The table below lists the calculated distance to the site's neighbours and density of states near the Fermi level of 11 indium-doped crystals that contain tin. All values were obtained with r2SCAN in VASP 6.6.1.

| crystal | crystal structure | defect | mean distance to neighbours (Å) | DOS within 0.4 eV of the Fermi level (states/eV per atom) |
|---|---|---|---|---|
| Hf2SnC | P6_3/mmc | In-doped, cell of 32 atoms | 3.20 | 0.330 |
| PtSn | NiAs type | In-doped, cell of 32 atoms | 2.78 | 0.358 |
| Au5Sn | R32 | In-doped, cell of 24 atoms | 2.95 | 0.284 |
| Nb3Sn | Pm-3n | In-doped, cell of 32 atoms | 2.97 | 1.125 |
| CdSnSe2 | P4/mmm | In-doped, cell of 32 atoms | 3.05 | 0.191 |
| IrSn2 | fluorite | In-doped, cell of 24 atoms | 2.80 | 0.419 |
| Si3Sn2C | P3m1 | In-doped, cell of 24 atoms | 2.65 | 0.189 |
| SiGeSn | P3m1 | In-doped, cell of 24 atoms | 2.69 | 0.101 |
| Si7Sn | P3m1 | In-doped, cell of 32 atoms | 2.53 | 0.108 |
| Ge4SnC | P3m1 | In-doped, cell of 24 atoms | 2.58 | 0.155 |
| Ge5Sn | I-4m2 | In-doped, cell of 30 atoms | 2.59 | 0.127 |

There is a broad tendency for the distance to the site's neighbours to be larger in crystals whose density of states near the Fermi level is higher. An exception is In-doped PtSn: its density of states near the Fermi level is higher than that of In-doped CdSnSe2 (0.358 states/eV per atom against 0.191 states/eV per atom), yet its distance to the site's neighbours is smaller (2.78 Å against 3.05 Å). In-doped Ge4SnC and In-doped SiGeSn likewise do not follow the pattern: with a density of states near the Fermi level of 0.155 states/eV per atom, In-doped Ge4SnC lies above In-doped SiGeSn at 0.101 states/eV per atom, but the distance to the site's neighbours of In-doped Ge4SnC, 2.58 Å, is smaller than the 2.69 Å found for In-doped SiGeSn. The highest density of states near the Fermi level in the table belongs to In-doped Nb3Sn (1.125 states/eV per atom), and the lowest belongs to In-doped SiGeSn (0.101 states/eV per atom).